Calculated volume per atom, formation energy, minimum optical phonon frequency and maximum zone-centre phonon frequency without LO shift of crystals that contain calcium

The table below lists the volume per atom, formation energy, minimum optical phonon frequency and maximum zone-centre phonon frequency without LO shift of 13 crystals that contain calcium, calculated at the MACE-MPA-0 level with MACE 0.3.16.

```json
[
  {"crystal": "CaRu2PbO6", "structure": "I-42m", "volume per atom (Å³)": 12.35, "formation energy (eV/atom)": -1.482, "min. optical phonon at Γ (cm⁻¹)": -129.3, "max. phonon at Γ, no LO shift (cm⁻¹)": 581.62},
  {"crystal": "Sr2CaRuO6", "structure": "I4/m", "volume per atom (Å³)": 14.10, "formation energy (eV/atom)": -2.327, "min. optical phonon at Γ (cm⁻¹)": -66.8, "max. phonon at Γ, no LO shift (cm⁻¹)": 719.91},
  {"crystal": "Ca2ZrHfO6", "structure": "Fm-3m", "volume per atom (Å³)": 14.11, "formation energy (eV/atom)": -3.315, "min. optical phonon at Γ (cm⁻¹)": -232.5, "max. phonon at Γ, no LO shift (cm⁻¹)": 862.61},
  {"crystal": "CaHf2PbO6", "structure": "R3m", "volume per atom (Å³)": 14.40, "formation energy (eV/atom)": -3.089, "min. optical phonon at Γ (cm⁻¹)": -163.7, "max. phonon at Γ, no LO shift (cm⁻¹)": 791.29},
  {"crystal": "BaCaIrO4", "structure": "I4mm", "volume per atom (Å³)": 14.49, "formation energy (eV/atom)": -2.003, "min. optical phonon at Γ (cm⁻¹)": -36.2, "max. phonon at Γ, no LO shift (cm⁻¹)": 610.41},
  {"crystal": "SrCaZn5Ni5", "structure": "Cmm2", "volume per atom (Å³)": 16.00, "formation energy (eV/atom)": -0.234, "min. optical phonon at Γ (cm⁻¹)": 49.0, "max. phonon at Γ, no LO shift (cm⁻¹)": 241.83},
  {"crystal": "Ca3SeO2", "structure": "I4/mmm", "volume per atom (Å³)": 18.82, "formation energy (eV/atom)": -2.429, "min. optical phonon at Γ (cm⁻¹)": -104.3, "max. phonon at Γ, no LO shift (cm⁻¹)": 392.41},
  {"crystal": "CaCuTeO", "structure": "Cmcm", "volume per atom (Å³)": 18.99, "formation energy (eV/atom)": -1.311, "min. optical phonon at Γ (cm⁻¹)": -36.6, "max. phonon at Γ, no LO shift (cm⁻¹)": 464.07},
  {"crystal": "Ca6SiGeO2", "structure": "Imm2", "volume per atom (Å³)": 21.64, "formation energy (eV/atom)": -1.588, "min. optical phonon at Γ (cm⁻¹)": -41.2, "max. phonon at Γ, no LO shift (cm⁻¹)": 342.85},
  {"crystal": "Ca3TaAs2C", "structure": "P-6m2", "volume per atom (Å³)": 22.75, "formation energy (eV/atom)": -0.318, "min. optical phonon at Γ (cm⁻¹)": 35.1, "max. phonon at Γ, no LO shift (cm⁻¹)": 416.89},
  {"crystal": "Ca3ZnO", "structure": "Pm-3m", "volume per atom (Å³)": 22.81, "formation energy (eV/atom)": -1.278, "min. optical phonon at Γ (cm⁻¹)": 70.7, "max. phonon at Γ, no LO shift (cm⁻¹)": 244.41},
  {"crystal": "Ca2FeMoBi4", "structure": "P-4m2", "volume per atom (Å³)": 26.66, "formation energy (eV/atom)": -0.074, "min. optical phonon at Γ (cm⁻¹)": -92.4, "max. phonon at Γ, no LO shift (cm⁻¹)": 159.14},
  {"crystal": "CaZnAsI", "structure": "Pmm2", "volume per atom (Å³)": 34.86, "formation energy (eV/atom)": -0.790, "min. optical phonon at Γ (cm⁻¹)": 15.4, "max. phonon at Γ, no LO shift (cm⁻¹)": 270.06}
]
```

For formation energy, the extremes are Ca2FeMoBi4 at -0.074 eV/atom and Ca2ZrHfO6 at -3.315 eV/atom, the former being the highest and the latter the lowest in the table. Crystals whose formation energy is higher mostly show a lower maximum zone-centre phonon frequency without LO shift. Compare CaRu2PbO6 with Ca3SeO2: formation energy -1.482 eV/atom against -2.429 eV/atom, maximum zone-centre phonon frequency without LO shift 581.62 cm⁻¹ against 392.41 cm⁻¹. Here the higher formation energy comes with a higher maximum zone-centre phonon frequency without LO shift, contrary to the tendency. Another departure from the trend is seen with CaCuTeO and Ca6SiGeO2. The formation energy of CaCuTeO is higher than that of Ca6SiGeO2 (-1.311 eV/atom against -1.588 eV/atom), but the maximum zone-centre phonon frequency without LO shift of CaCuTeO is higher, at 464.07 cm⁻¹ compared with 342.85 cm⁻¹. The 9 crystals that contain oxygen have a mean formation energy of -2.091 eV/atom, against -0.354 eV/atom for the remainder. The phonon table reports imaginary frequencies as negative numbers. A structure showing such a value is not stable in the form considered. These results say nothing about whether every crystal listed can be synthesised. Some are known only from calculation.